Calculations with HSE06 in VASP 6.6.1 supply the refractive index at 193 nm, reflectance at 589 nm, volume per atom and extinction coefficient at 193 nm of 8 crystals that contain germanium, which the following table sets side by side.

```json
[
  {"crystal": "GeSnO4", "structure": "I-4", "refractive index at 193 nm": 1.83, "reflectance at 589 nm (%)": 4.85, "volume per atom (Å³)": 19.60, "extinction coefficient at 193 nm": 0.5},
  {"crystal": "Zn2GeO4", "structure": "I-42d", "refractive index at 193 nm": 1.89, "reflectance at 589 nm (%)": 7.54, "volume per atom (Å³)": 12.24, "extinction coefficient at 193 nm": 0.2},
  {"crystal": "Sc2Ge2O7", "structure": "C2/m", "refractive index at 193 nm": 2.20, "reflectance at 589 nm (%)": 7.88, "volume per atom (Å³)": 12.49, "extinction coefficient at 193 nm": 0.0},
  {"crystal": "GeSiO3", "structure": "cubic perovskite", "refractive index at 193 nm": 2.68, "reflectance at 589 nm (%)": 16.90, "volume per atom (Å³)": 9.09, "extinction coefficient at 193 nm": 1.6},
  {"crystal": "ZrGe2SnO6", "structure": "P4/mmm", "refractive index at 193 nm": 1.86, "reflectance at 589 nm (%)": 18.68, "volume per atom (Å³)": 13.30, "extinction coefficient at 193 nm": 1.9},
  {"crystal": "HfGeO3", "structure": "cubic perovskite", "refractive index at 193 nm": 2.24, "reflectance at 589 nm (%)": 19.43, "volume per atom (Å³)": 13.36, "extinction coefficient at 193 nm": 1.9},
  {"crystal": "ZrGeO3", "structure": "cubic perovskite", "refractive index at 193 nm": 1.84, "reflectance at 589 nm (%)": 20.04, "volume per atom (Å³)": 13.74, "extinction coefficient at 193 nm": 2.1},
  {"crystal": "TiGeO3", "structure": "cubic perovskite", "refractive index at 193 nm": 2.53, "reflectance at 589 nm (%)": 21.66, "volume per atom (Å³)": 11.33, "extinction coefficient at 193 nm": 2.3}
]
```

The largest volume per atom belongs to GeSnO4 (19.60 Å³) and the smallest to GeSiO3 (9.09 Å³). Where the volume per atom is larger, the refractive index at 193 nm tends to be lower.

Compare HfGeO3 with Zn2GeO4. The volume per atom is larger for HfGeO3, 13.36 Å³ against 12.24 Å³, and still the refractive index at 193 nm of HfGeO3 is higher: 2.24 against 1.89. Moving one element down its group does not shift the volume per atom in a single direction: TiGeO3 11.33 Å³, ZrGeO3 13.74 Å³, HfGeO3 13.36 Å³. ZrGe2SnO6 and HfGeO3 have nearly the same volume per atom, 13.30 Å³ and 13.36 Å³, but clearly different refractive indices at 193 nm, 1.86 and 2.24.